Computed ionisation energy, electron affinity and minimum direct gap of films with (110) faces

The table lists 9 films with (110) faces. For each one it gives the ionisation energy, electron affinity and minimum direct gap. All values were calculated with RPBE in PySCF. Before these calculations, the structures had been relaxed with PBEsol.

| crystal | crystal structure | film | ionisation energy (eV) | electron affinity (eV) | minimum direct gap (eV) |
|---|---|---|---|---|---|
| In2SbP(110) | – | 8 Å, Sb at the surface | 4.114 | 3.5 | 0.79 |
| InP(110) | – | 8 Å, P at the surface | 5.184 | 3.8 | 1.41 |
| ZnSe(110) | – | 8 Å, Se at the surface | 5.537 | 3.4 | 2.16 |
| CdSe(110) | zinc blende | 12.9 Å | 5.546 | 4.2 | 1.37 |
| LiAgCl2(110) | P4/mmm | 8.0 Å | 4.836 | 3.3 | 3.26 |
| Zn2TeSe(110) | – | 8 Å, Te at the surface | 4.914 | 3.0 | 1.94 |
| AlSb(110) | zinc blende | 17.5 Å | 4.879 | 4.2 | 1.35 |
| Cs3I2Br(110) | P4/mmm | 6.3 Å | 5.042 | 1.3 | 3.79 |
| LiI(110) | rock salt | 6.3 Å | 5.431 | 2.2 | 3.26 |

Cs3I2Br(110) has the largest minimum direct gap in the table, at 3.79 eV. In2SbP(110) has the smallest, at 0.79 eV. As a rule, the minimum direct gap goes down as the electron affinity goes up. It is a tendency, not a law. CdSe(110) and In2SbP(110) go against the trend. The electron affinity is 4.2 eV for CdSe(110) and 3.5 eV for In2SbP(110). But the minimum direct gap is 1.37 eV for CdSe(110) and 0.79 eV for In2SbP(110), so it is larger for CdSe(110).